13 crystals that contain oxygen, each with its maximum zone-centre phonon frequency without LO shift, minimum optical phonon frequency and mean nearest-neighbour distance. The numbers come from my vdW-DF3-opt2 calculations in Quantum ESPRESSO.

| crystal | structure | max. phonon at Γ, no LO shift (cm⁻¹) | min. optical phonon at Γ (cm⁻¹) | mean nearest-neighbour distance (Å) |
|---|---|---|---|---|
| SiO2 | CdI2 type | 828.44 | 541.5 | 1.80 |
| Sc3AlO | Pm-3m | 502.32 | 227.5 | 2.36 |
| CO | P2_13 | 2115.92 | 35.5 | 1.13 |
| Ca2AuBrO2 | R-3m | 586.36 | 72.1 | 2.28 |
| La3MgO | Pm-3m | 336.17 | 77.0 | 2.75 |
| Ti2Pb2O5 | P4/mmm | 522.55 | -157.2 | 2.14 |
| Y4O | Pm-3m | 272.59 | 142.2 | 2.65 |
| SiPb2O4 | I4/mmm | 634.78 | -25.1 | 2.04 |
| Sr2SiO4 | I4/mmm | 611.67 | 147.3 | 2.03 |
| Sc3InO | Pm-3m | 467.43 | 151.7 | 2.39 |
| La4O | Pm-3m | 270.47 | 78.8 | 2.80 |
| Y3MgO | Pm-3m | 368.90 | 125.3 | 2.60 |
| SrRu2O6 | P-31m | 647.93 | 103.6 | 2.00 |

A higher maximum zone-centre phonon frequency without LO shift tends to go with a smaller mean nearest-neighbour distance, though not in every case. One exception: Ca2AuBrO2 has a higher maximum zone-centre phonon frequency without LO shift than Ti2Pb2O5, 586.36 cm⁻¹ against 522.55 cm⁻¹, but its mean nearest-neighbour distance is larger, 2.28 Å against 2.14 Å. La4O has the largest mean nearest-neighbour distance in the table, 2.80 Å. CO has the smallest, 1.13 Å. Negative values in the table stand for imaginary frequencies. Where one appears, I take the structure to be unstable in this form.